Listed here are the distance to the site's neighbours, maximum atomic spin moment and change in volume per atom of 8 point defects in crystals that contain copper. All values were obtained from PBEsol calculations run in the unnamed code.

```
crystal    crystal structure                      defect  mean distance to neighbours (Å)  max. spin moment of an atom (μB)  change in volume (%)
MnCu2SnS4              I-42m  Cd-doped, cell of 32 atoms                           2.5017                             3.742                 2.658
GaCuSe2                I-42d   V-doped, cell of 40 atoms                           2.4623                             2.535                 1.289
Co3Ni4Cu3               P3m1                    11.1% Fe                           2.4541                             2.588                 0.166
Co7Cu3                  Amm2                    7.14% Ni                           2.4792                             1.656                 0.105
Ti2FeCuO6                 R3  Ga-doped, cell of 40 atoms                           2.0122                             3.618                -0.287
CoCuPt2                 Pmmm                      25% Pd                           2.6483                             1.992                -0.495
InCuSe2                I-42d  Ti-doped, cell of 32 atoms                           2.4688                             0.627                -1.061
In2CuO4               spinel  Ge-doped, cell of 28 atoms                           1.9523                             0.506                -1.927
```

Of all entries, Cd-doped MnCu2SnS4 has the largest change in volume per atom, at 2.658 %, while Ge-doped In2CuO4 has the smallest change in volume per atom, at -1.927 %. Where a crystal has a larger change in volume per atom than another, its maximum atomic spin moment is in most cases larger as well. Exceptions exist, such as V-doped GaCuSe2 compared with Ga-doped Ti2FeCuO6. The change in volume per atom of V-doped GaCuSe2 (1.289 %) is larger than that of Ga-doped Ti2FeCuO6 (-0.287 %), but its maximum atomic spin moment (2.535 μB) is smaller than 3.618 μB.